The table lists the density of states near the Fermi level and product of resistivity and mean free path of 15 crystals that contain strontium. All values were calculated with PBE in VASP 6.6.1.

```
crystal    structure  DOS within 0.2 eV of the Fermi level (states/eV per atom)  resistivity × mean free path (×10⁻¹⁶ Ω m²)
Sr3Ca     Cu3Au type                                                      1.247                                       20.28
SrCo2P2       I4/mmm                                                      0.654                                       12.80
SrRh2P2       I4/mmm                                                      0.650                                       13.81
SrTl       CsCl type                                                      0.611                                       13.92
SrGa2         P6/mmm                                                      0.460                                       20.59
SrPb            Cmcm                                                      0.451                                       34.12
SrAl2Ga2       P-3m1                                                      0.437                                       16.18
SrPd2As2      I4/mmm                                                      0.411                                       14.35
SrSi            Cmcm                                                      0.379                                       35.89
SrRu2As2      I4/mmm                                                      0.363                                       23.55
SrPd            Cmcm                                                      0.293                                       48.51
SrGa4         I4/mmm                                                      0.257                                       23.78
SrAl4         I4/mmm                                                      0.247                                       22.07
SrSi2      CdI2 type                                                      0.206                                       35.51
SrAl2Si2       P-3m1                                                      0.132                                       84.29
```

- The largest product of resistivity and mean free path belongs to SrAl2Si2, at 84.29 ×10⁻¹⁶ Ω m². The smallest product of resistivity and mean free path belongs to SrCo2P2, at 12.80 ×10⁻¹⁶ Ω m².
- The density of states near the Fermi level and the product of resistivity and mean free path tend to move in opposite directions. A higher density of states near the Fermi level usually comes with a smaller product of resistivity and mean free path.
- Compare SrSi and SrAl4. The density of states near the Fermi level of SrSi is higher: 0.379 states/eV per atom against 0.247 states/eV per atom. But its product of resistivity and mean free path is larger: 35.89 ×10⁻¹⁶ Ω m² against 22.07 ×10⁻¹⁶ Ω m².
- Sr3Ca is also an exception. Its density of states near the Fermi level is higher than that of SrTl, 1.247 states/eV per atom against 0.611 states/eV per atom. Yet its product of resistivity and mean free path is larger: 20.28 ×10⁻¹⁶ Ω m² against 13.92 ×10⁻¹⁶ Ω m².
- Crystals that contain silicon: 3 entries, mean product of resistivity and mean free path 51.90 ×10⁻¹⁶ Ω m². All others: mean product of resistivity and mean free path 22.00 ×10⁻¹⁶ Ω m².